Table of minimum direct gap and volume per atom for crystals of four elements

This table collects the minimum direct gap and volume per atom of 8 crystals of four elements. The values come from PBE calculations carried out in VASP.

| crystal | minimum direct gap (eV) | volume per atom (Å³) |
|---|---|---|
| SrHfAl2O6 (P4/mmm) | 2.75 | 10.22 |
| Zr2HfSiO8 (Amm2) | 3.60 | 11.10 |
| LuY2ScO6 (P3m1) | 4.16 | 12.88 |
| LiYHf2O6 (P4/mmm) | 3.36 | 13.38 |
| VCdAgO4 (Pnma) | 1.95 | 13.96 |
| LaNbSn2O6 (C2/m) | 2.07 | 15.93 |
| CdGePN (P3m1) | 0.37 | 18.77 |
| TlBiTeSe (C2/m) | 0.39 | 33.28 |

The minimum direct gap and the volume per atom broadly move in opposite directions across the table. Compare LuY2ScO6 and SrHfAl2O6. The minimum direct gap is larger for LuY2ScO6 (4.16 eV) than for SrHfAl2O6 (2.75 eV), while the volume per atom is larger for LuY2ScO6 (12.88 Å³) than for SrHfAl2O6 (10.22 Å³). The largest volume per atom in the table belongs to TlBiTeSe (33.28 Å³), the smallest to SrHfAl2O6 (10.22 Å³). Some of these crystals exist only on paper. Calculations of this kind do not show which of them can be made.